Mean nearest-neighbour distance and formation energy computed for crystals of space group P-4m2

The following table gives calculated mean nearest-neighbour distance and formation energy for 12 crystals of space group P-4m2. The calculations used MACE-MPA-0 and were carried out with MACE 0.3.16. The mean atomic mass is not a calculated result. It follows directly from the chemical formula.

| crystal | mean nearest-neighbour distance (Å) | mean atomic mass (u) | formation energy (eV/atom) |
|---|---|---|---|
| Co3Pd3PtW | 2.6105 | 109.4 | 0.0116 |
| SrCu2Sb2 | 2.7690 | 91.6 | −0.0698 |
| Zn2TeSe | 2.5601 | 84.3 | −0.5849 |
| MgFeTe2 | 2.6940 | 83.8 | −0.2735 |
| MnCo3Ni3Pt | 2.5257 | 75.4 | −0.0273 |
| TaInO4 | 2.0372 | 60.0 | −2.3769 |
| Zr3HfS8 | 2.5462 | 59.1 | −1.3052 |
| Hf2TiGeO8 | 1.9611 | 50.5 | −2.9217 |
| Zr2HfSiO8 | 1.9854 | 43.1 | −3.0781 |
| Zr2GeSnO8 | 2.0169 | 41.8 | −2.4821 |
| NbAsO4 | 2.0386 | 38.6 | −1.8733 |
| ZrTiO4 | 1.9952 | 33.8 | −3.2160 |

A higher formation energy goes, for most of the crystals, with a larger mean nearest-neighbour distance. One case that departs from this is Co3Pd3PtW, whose formation energy of 0.0116 eV/atom exceeds the −0.0698 eV/atom of SrCu2Sb2, while its mean nearest-neighbour distance of 2.6105 Å is smaller than the 2.7690 Å of SrCu2Sb2. Of the crystals listed, SrCu2Sb2 has the largest mean nearest-neighbour distance (2.7690 Å) and Hf2TiGeO8 the smallest (1.9611 Å).